Here are calculated density of states near the Fermi level and Fermi velocity for 10 crystals of space group P2/m. The calculations were done with LDA in FLEUR. I used structures that had already been relaxed with PBEsol. The mean atomic mass is not a calculated result. It follows from the formula.

| crystal | mean atomic mass (u) | DOS within 0.2 eV of the Fermi level (states/eV per atom) | mean Fermi velocity (×10⁵ m/s) |
|---|---|---|---|
| CoNi2Cu | 60 | 1.36 | 2.3 |
| CoNi2Pt | 93 | 1.40 | 2.6 |
| Fe2CoNi | 57 | 1.16 | 2.4 |
| AlNiCu2 | 53 | 0.44 | 5.5 |
| MnFe2Co | 56 | 1.56 | 2.1 |
| CoNi2Pd | 71 | 1.41 | 2.5 |
| ScVMo2 | 72 | 1.01 | 3.8 |
| NbW3 | 161 | 0.39 | 7.9 |
| NbMo3 | 95 | 0.50 | 7.3 |
| Ta3Nb | 159 | 1.34 | 4.4 |

Of all entries, NbW3 has the highest Fermi velocity, at 7.9 ×10⁵ m/s, and MnFe2Co has the lowest, at 2.1 ×10⁵ m/s. On the whole, density of states near the Fermi level falls as Fermi velocity rises in this table, with some exceptions.

One exception is CoNi2Pt: its Fermi velocity is higher than that of Fe2CoNi (2.6 ×10⁵ m/s against 2.4 ×10⁵ m/s), yet its density of states near the Fermi level is higher (1.40 states/eV per atom against 1.16 states/eV per atom). Of the entries, 3 contain niobium. Their mean Fermi velocity is 6.5 ×10⁵ m/s, while the other crystals come to 3.0 ×10⁵ m/s.